Crystals of space group P3m1: calculated mean nearest-neighbour distance, elastic constant C12 and Debye temperature

Using UPET with PET-MAD-S 1.6, I calculated the mean nearest-neighbour distance, elastic constant C12 and Debye temperature of 11 crystals of space group P3m1, as listed below.

\begin{tabular}{lrrr}
\hline
crystal & mean nearest-neighbour distance (Å) & C12 (GPa) & elastic Debye temperature (K) \\
\hline
AlGaB2N4 & 1.649 & 179.5 & 931.0 \\
TaNb2CN2 & 2.227 & 133.5 & 630.4 \\
CdCuS2 & 2.353 & 54.3 & 234.7 \\
GaBBi2 & 2.487 & 26.3 & 218.3 \\
Al2CuRh & 2.490 & 74.7 & 413.2 \\
AlInAs2 & 2.502 & 46.3 & 290.9 \\
YZnAgP2 & 2.578 & 63.0 & 222.2 \\
Hg4TeS3 & 2.595 & 41.5 & 147.7 \\
Al2CuAu & 2.596 & 75.8 & 270.5 \\
Ti2AlRu & 2.612 & 91.4 & 396.3 \\
SnPb2TeS2 & 3.010 & 30.9 & 200.2 \\
\hline
\end{tabular}

Crystals with a higher Debye temperature mostly had a higher elastic constant C12 as well. One exception was GaBBi2: its Debye temperature was higher than that of Hg4TeS3 (218.3 K against 147.7 K), yet its elastic constant C12 was lower (26.3 GPa against 41.5 GPa). AlInAs2 and YZnAgP2 broke the trend as well: AlInAs2 had the higher Debye temperature (290.9 K against 222.2 K), yet its elastic constant C12 was lower than that of YZnAgP2 (46.3 GPa against 63.0 GPa). Of all the crystals in the table, AlGaB2N4 came out with the highest Debye temperature, 931.0 K, while Hg4TeS3 came out with the lowest Debye temperature, 147.7 K.